## Table of lattice parameter c, formation energy and lattice parameter b: crystals of space group P2/m that contain silicon

This table collects 7 crystals of space group P2/m that contain silicon. Their lattice parameter c, formation energy and lattice parameter b were calculated with Quantum ESPRESSO 7.5 at the PBEsol level.

<table>
<tr><th>crystal</th><th>c (Å)</th><th>formation energy (eV/atom)</th><th>b (Å)</th></tr>
<tr><td>Si3Ge</td><td>6.678</td><td>0.0205</td><td>3.8678</td></tr>
<tr><td>Au3Pd2Si3Sb2</td><td>9.840</td><td>-0.0633</td><td>2.9698</td></tr>
<tr><td>Cu2Au3Pd2Si3</td><td>9.465</td><td>-0.1624</td><td>2.8399</td></tr>
<tr><td>TiNi2RuSi8</td><td>7.472</td><td>-0.3534</td><td>3.7692</td></tr>
<tr><td>Ti4Si3Ge</td><td>7.533</td><td>-0.5961</td><td>3.6134</td></tr>
<tr><td>SiGe3O8</td><td>8.740</td><td>-2.0033</td><td>2.8311</td></tr>
<tr><td>Hf3SiO8</td><td>9.368</td><td>-3.3014</td><td>3.1171</td></tr>
</table>

Of all entries, SiGe3O8 has the smallest lattice parameter b and Si3Ge the largest, at 2.8311 Å and 3.8678 Å respectively. Looking at lattice parameter c and lattice parameter b side by side, most crystals with a larger lattice parameter c show a smaller lattice parameter b. An example that goes the other way: the lattice parameter c of Au3Pd2Si3Sb2 (9.840 Å) is larger than that of SiGe3O8 (8.740 Å), and still Au3Pd2Si3Sb2 has a larger lattice parameter b, 2.9698 Å compared with 2.8311 Å.